Results for crystals of space group Fddd: density, minimum optical phonon frequency, density of states near the Fermi level and maximum zone-centre phonon frequency without LO shift

The table lists density, minimum optical phonon frequency, density of states near the Fermi level and maximum zone-centre phonon frequency without LO shift for 6 crystals of space group Fddd, calculated with r2SCAN in the unnamed plane-wave code.

| crystal | density (g/cm³) | min. optical phonon at Γ (cm⁻¹) | DOS within 0.2 eV of the Fermi level (states/eV per atom) | max. phonon at Γ, no LO shift (cm⁻¹) |
|---|---|---|---|---|
| VSi2 | 4.741 | 208.2 | 0.42 | 483.83 |
| NbSi2 | 5.626 | 200.2 | 0.27 | 416.31 |
| TiSi2 | 4.123 | 196.3 | 0.34 | 440.14 |
| WSi2 | 9.947 | 168.9 | 0.25 | 404.14 |
| TaSi2 | 9.019 | 150.1 | 0.24 | 435.65 |
| ThOs2B2 | 13.891 | 58.0 | 0.28 | 804.26 |

Crystals with a higher minimum optical phonon frequency tend to have a lower density. Exceptions exist, among them VSi2 and TiSi2. The minimum optical phonon frequency of VSi2 is higher (208.2 cm⁻¹ versus 196.3 cm⁻¹), while its density is higher (4.741 g/cm³ versus 4.123 g/cm³).